## Calculated defect formation energy and maximum shift of a host atom for lanthanum interstitials

This table covers 8 lanthanum interstitials. Its columns give the defect formation energy and maximum shift of a host atom. The numbers come from PET-OMat-S calculations run in UPET 0.3.1.

| crystal | crystal structure | defect | defect formation energy (eV) | max. shift of a host atom (Å) |
|---|---|---|---|---|
| La3AgSiS7 | P6_3 | La interstitial, cell of 25 atoms | 0.870 | 1.063 |
| LaAl3Au | I4mm | La interstitial, cell of 26 atoms | 4.608 | 0.844 |
| LaNiSi | I4_1md | La interstitial, cell of 31 atoms | 2.711 | 0.544 |
| LaSe | rock salt | La interstitial, cell of 33 atoms | 8.993 | 0.362 |
| La2MnSb4 | P-4m2 | La interstitial, cell of 29 atoms | 0.479 | 0.348 |
| LaFeSi | P4/nmm | La interstitial, cell of 25 atoms | 2.784 | 0.334 |
| La4Sb3 | I-43d | La interstitial, cell of 29 atoms | 2.268 | 0.330 |
| La2O3 | P-3m1 | La interstitial, cell of 31 atoms | 5.261 | 0.292 |

The maximum shift of a host atom does not rise or fall in any clear way with the defect formation energy. For these crystals, the two seem unrelated. Which crystal has the largest maximum shift of a host atom? The answer is the La interstitial in La3AgSiS7, with 1.063 Å. The smallest maximum shift of a host atom is found for the La interstitial in La2O3, with 0.292 Å. The defects are neutral. Their energies refer to exchanging atoms with the pure elements.